The following table summarizes calculated mean nearest-neighbour distance and minimum direct gap for 19 films that contain oxygen. The calculations employed PBE as implemented in the unnamed plane-wave code.

```
crystal	crystal structure	film	mean nearest-neighbour distance (Å)	minimum direct gap (eV)
MgSiO3(001)	C2/m	11.1 Å	1.7026	2.589
SiO2(001)	rutile	12.1 Å	1.7329	2.447
Ga2SiGeO7(010)	Cm	8.1 Å	1.7482	2.026
Mg2As2O7(110)	C2/m	5.2 Å	1.7614	3.266
GeO2(110)	rutile	15.9 Å	1.8760	1.234
MgO(11-20)	wurtzite	6.6 Å	1.9320	3.063
Li2NbBiO6(11-20)	R-3	7.9 Å	1.9474	1.012
HfTiO4(100)	C2/m	15.4 Å	1.9506	2.519
Sc2O3(0001)	R-3c	4.8 Å	1.9568	2.854
SnO2(0001)	P3_221	12.8 Å	1.9786	1.478
Rh2O3(0001)	R-3c	14.0 Å	2.0084	0.466
Sr2TiSnO6(100)	I4/m	5.6 Å	2.0222	3.000
Ba2ZnMoO6(110)	Fm-3m	5.8 Å	2.0650	2.281
Sn3PbO8(010)	Cmmm	10.4 Å	2.0679	0.316
Mg3Zn2O5(001)	Immm	15.1 Å	2.0923	1.294
BaZrO3(100)	I4/mcm	9.0 Å	2.1613	3.697
Y2O3(0001)	R-3c	10.1 Å	2.1742	2.449
RbLuSO(11-20)	R3m	7.4 Å	2.3876	2.422
La2O3(0001)	P-3m1	6.2 Å	2.4339	3.947
```

The largest mean nearest-neighbour distance in the table, 2.4339 Å, belongs to La2O3(0001), and the smallest, 1.7026 Å, to MgSiO3(001). The mean nearest-neighbour distance and the minimum direct gap do not appear to be correlated in any systematic way for these crystals.